# Calculated band gaps for crystals that contain oxygen

This entry lists 8 crystals that contain oxygen together with their band gaps, which I obtained from PBE calculations in SIESTA. The crystal structures were relaxed beforehand with PBEsol, not with the method used here. Mean atomic masses follow from the formulas and are given here only for comparison. I cannot tell from these calculations whether every one of these crystals can be made. Some are known only on paper.

| crystal | structure | mean atomic mass (u) | band gap (eV) |
|---|---|---|---|
| LaAlO3 | cubic perovskite | 42.78 | 3.52 |
| Sc2FeBiO6 | Cm | 45.07 | 1.19 |
| HfSiO4 | I-4m2 | 45.10 | 4.07 |
| Sr2MgWO6 | Fm-3m | 47.94 | 2.84 |
| LaFeO3 | cubic perovskite | 48.55 | 0.00 |
| TaNbO5 | P2_1/m | 50.55 | 2.02 |
| Ba2CoWO6 | Fm-3m | 61.34 | 0.00 |
| ZnSn5O6 | P-3m1 | 62.91 | 0.00 |

There is a tendency for the band gap to be smaller in crystals whose mean atomic mass is higher, but it does not hold for every pair. Sr2MgWO6 does not fit this: its mean atomic mass is higher than that of Sc2FeBiO6 (47.94 u against 45.07 u), yet its band gap is larger (2.84 eV against 1.19 eV). The mean atomic mass hardly differs between Sr2MgWO6 (47.94 u) and LaFeO3 (48.55 u), while the band gap does, 2.84 eV against 0.00 eV.